The following table holds calculated values. It gives the defect formation energy and gap between filled and empty levels for 14 point defects in crystals that contain tellurium. The calculations used PBEsol in VASP 6.6.1.

```json
[
  {"crystal": "Pb4TeSe2S", "crystal structure": "Pmm2", "defect": "Te-on-S antisite, cell of 32 atoms", "defect formation energy (eV)": 0.24, "gap between filled and empty levels (eV)": 0.04},
  {"crystal": "Bi2Te2Se", "crystal structure": "–", "defect": "Te-on-Se antisite, sheet, cell of 35 atoms", "defect formation energy (eV)": 0.50, "gap between filled and empty levels (eV)": 0.90},
  {"crystal": "MnBi2Te4", "crystal structure": "–", "defect": "Te-on-Bi antisite, sheet, cell of 28 atoms", "defect formation energy (eV)": 1.10, "gap between filled and empty levels (eV)": 0.10},
  {"crystal": "Mg3TeC", "crystal structure": "Pm-3m", "defect": "C vacancy, cell of 39 atoms", "defect formation energy (eV)": 1.37, "gap between filled and empty levels (eV)": 0.00},
  {"crystal": "InBi2SbTe6", "crystal structure": "–", "defect": "Te vacancy (next to 3 Bi, 1 In and 2 Sb), sheet, cell of 19 atoms", "defect formation energy (eV)": 1.59, "gap between filled and empty levels (eV)": 0.00},
  {"crystal": "MgTe", "crystal structure": "Imm2", "defect": "Te vacancy, +0.5% biaxial strain in the (110) plane, cell of 31 atoms", "defect formation energy (eV)": 1.82, "gap between filled and empty levels (eV)": 1.82},
  {"crystal": "GaGeTe", "crystal structure": "–", "defect": "Ge vacancy, sheet, cell of 23 atoms", "defect formation energy (eV)": 1.92, "gap between filled and empty levels (eV)": 0.00},
  {"crystal": "Y2TeO6", "crystal structure": "R-3", "defect": "Te interstitial, cell of 37 atoms", "defect formation energy (eV)": 1.95, "gap between filled and empty levels (eV)": 1.40},
  {"crystal": "ScBiTe2Se", "crystal structure": "–", "defect": "Te vacancy (next to 1 Bi and 2 Sc), sheet, cell of 19 atoms", "defect formation energy (eV)": 2.03, "gap between filled and empty levels (eV)": 0.15},
  {"crystal": "Ga6TeSe5", "crystal structure": "–", "defect": "Ga vacancy (next to 1 Ga, 2 Se and 1 Te), sheet, cell of 35 atoms", "defect formation energy (eV)": 2.06, "gap between filled and empty levels (eV)": 0.10},
  {"crystal": "MoTe4Br", "crystal structure": "–", "defect": "Mo vacancy, sheet, cell of 35 atoms", "defect formation energy (eV)": 2.40, "gap between filled and empty levels (eV)": 0.82},
  {"crystal": "Mg2ZnCd2Te5", "crystal structure": "Cm", "defect": "Te vacancy (next to 1 Cd, 2 Mg and 1 Zn), cell of 29 atoms", "defect formation energy (eV)": 2.85, "gap between filled and empty levels (eV)": 1.57},
  {"crystal": "Bi2Te3", "crystal structure": "–", "defect": "Bi vacancy, sheet, cell of 34 atoms", "defect formation energy (eV)": 2.88, "gap between filled and empty levels (eV)": 0.00},
  {"crystal": "Zn3Te2Se", "crystal structure": "P3m1", "defect": "Te vacancy (site 3 of 4), cell of 35 atoms", "defect formation energy (eV)": 2.97, "gap between filled and empty levels (eV)": 0.56}
]
```

No crystal in the table has a defect formation energy above that of the Te vacancy in Zn3Te2Se, which is 2.97 eV. None has a defect formation energy below that of the Te-on-S antisite in Pb4TeSe2S, which is 0.24 eV. Sorting these crystals by gap between filled and empty levels gives no clear pattern in the defect formation energy. Every defect is neutral. The pure elements serve as the source and sink of the exchanged atoms.